**Crystals of four elements: volume per atom and formation energy**

Here are 9 crystals of four elements. We calculated their volume per atom and formation energy with rev-vdW-DF2, using VASP. Don't count the mean atomic mass as a result. It comes from the formula alone.

| crystal | structure | volume per atom (Å³) | mean atomic mass (u) | formation energy (eV/atom) |
|---|---|---|---|---|
| AlB4PN4 | Cm | 11.256 | 15.7 | -0.7382 |
| Al4B2Sb3N3 | P3m1 | 15.882 | 44.7 | -0.2603 |
| VWMo2S8 | P-6m2 | 17.680 | 56.9 | -1.0227 |
| Cu2SnPbSe5 | P3m1 | 22.308 | 94.2 | -0.2044 |
| GeSnSeS | P2_1/m | 24.097 | 75.6 | -0.4228 |
| Ge2BiSb3Se8 | R3m | 26.264 | 96.5 | -0.2699 |
| GaInTeSe | Cm | 27.722 | 97.8 | -0.3458 |
| GaSbTe2Se | R3m | 28.115 | 105.1 | -0.2038 |
| InGe2BiTe5 | R3m | 30.699 | 123.0 | -0.1566 |

Which crystal has the highest formation energy? That's InGe2BiTe5, at -0.1566 eV/atom. The lowest belongs to VWMo2S8, at -1.0227 eV/atom. Put the mean atomic mass next to the formation energy. Mostly, when one goes up, so does the other. The trend isn't perfect. Compare GeSnSeS with Al4B2Sb3N3. Mean atomic mass: 75.6 u and 44.7 u. Formation energy: -0.4228 eV/atom and -0.2603 eV/atom. So GeSnSeS has the higher mean atomic mass, but its formation energy is lower. Average the formation energy over the 5 crystals that contain selenium. You get -0.2893 eV/atom. Over the rest, -0.5444 eV/atom.